Below are 10 films that contain sulfur with their surface energy and mean nearest-neighbour distance. I computed every value in UPET at the PET-OMat-S level.

| crystal | crystal structure | film | surface energy (J/m²) | mean nearest-neighbour distance (Å) |
|---|---|---|---|---|
| Ti2CS(11-20) | P6_3/mmc | 6.3 Å | 2.16 | 2.16 |
| RuGeS(100) | Pmn2_1 | 7.4 Å | 1.24 | 2.34 |
| MnS2(001) | Pa-3 | 11.0 Å | 0.92 | 2.25 |
| BaZrS3(100) | Pnma | 10.8 Å | 0.47 | 2.61 |
| Mn2SeS(11-20) | P3m1 | 8.0 Å | 0.37 | 2.42 |
| AlInS3(11-20) | R3c | 6.4 Å | 0.36 | 2.35 |
| Cu2GeSe2S(100) | Cmc2_1 | 5.8 Å | 0.18 | 2.31 |
| Pb2SeS(100) | P4/nmm | 4.3 Å | 0.17 | 2.80 |
| HgS(10-10) | wurtzite | 3.6 Å | 0.10 | 2.49 |
| PbS(001) | rock salt | 6.0 Å | 0.09 | 2.69 |

On the whole, a larger mean nearest-neighbour distance goes with a lower surface energy in this table. This does not hold for BaZrS3(100) and Cu2GeSe2S(100): BaZrS3(100) has the larger mean nearest-neighbour distance of the two, 2.61 Å against 2.31 Å, and still the higher surface energy, 0.47 J/m² against 0.18 J/m². For RuGeS(100) I get a mean nearest-neighbour distance of 2.34 Å and for AlInS3(11-20) one of 2.35 Å, nearly the same. The surface energy, however, is 1.24 J/m² for RuGeS(100) and 0.36 J/m² for AlInS3(11-20). Of all the crystals here, Ti2CS(11-20) has the highest surface energy (2.16 J/m²) and PbS(001) the lowest surface energy (0.09 J/m²).